Computed band gap and formation energy for crystals that contain gallium

This table covers 18 crystals that contain gallium. Its columns give the band gap and formation energy, computed with PBE+D3(BJ) using GPAW 26.7.0.

| crystal | structure | band gap (eV) | formation energy (eV/atom) |
|---|---|---|---|
| GaCl3 | C2/m | 3.439 | -1.226 |
| GaS | P6_3mc | 1.525 | -0.733 |
| GaInS2 | Pm | 1.020 | -0.661 |
| Ga2InSe2S | Cm | 0.803 | -0.577 |
| Ga2SbBr | Cm | 0.637 | -0.253 |
| GaInSe2 | Pmn2_1 | 0.485 | -0.516 |
| GaCuBr4 | P2/m | 0.286 | -0.750 |
| GaBP2 | P3m1 | 0.232 | -0.123 |
| Ga2In4TeSe5 | Cm | 0.230 | -0.450 |
| AlGa2In9Te3Se9 | P31m | 0.163 | -0.424 |
| NbGaSe2S2 | P3m1 | 0.000 | -0.595 |
| GaSbTeSe2 | Cm | 0.000 | -0.261 |
| Ga3TlGe4Te4 | Cm | 0.000 | -0.146 |
| GaSb3Te3Se3 | Cm | 0.000 | -0.140 |
| ScGaBAs3 | P6_3mc | 0.000 | -0.063 |
| Ga2TeS | P-6m2 | 0.000 | -0.460 |
| GaInSb2 | P3m1 | 0.000 | -0.055 |
| Ga2Cu2Se3S | P3m1 | 0.000 | -0.189 |

GaInSb2 has the highest formation energy here, -0.055 eV/atom. GaCl3 has the lowest, -1.226 eV/atom. The band gap and the formation energy tend to go opposite ways. A larger band gap usually comes with a lower formation energy. There can be exceptions. Compare Ga2SbBr with NbGaSe2S2. The band gap is 0.637 eV for Ga2SbBr and 0.000 eV for NbGaSe2S2. The formation energy is -0.253 eV/atom for Ga2SbBr and -0.595 eV/atom for NbGaSe2S2. So here the trend breaks, since the formation energy of Ga2SbBr is higher. Take the 4 crystals that contain antimony as one group. Their formation energy averages -0.177 eV/atom. Everything else averages -0.494 eV/atom.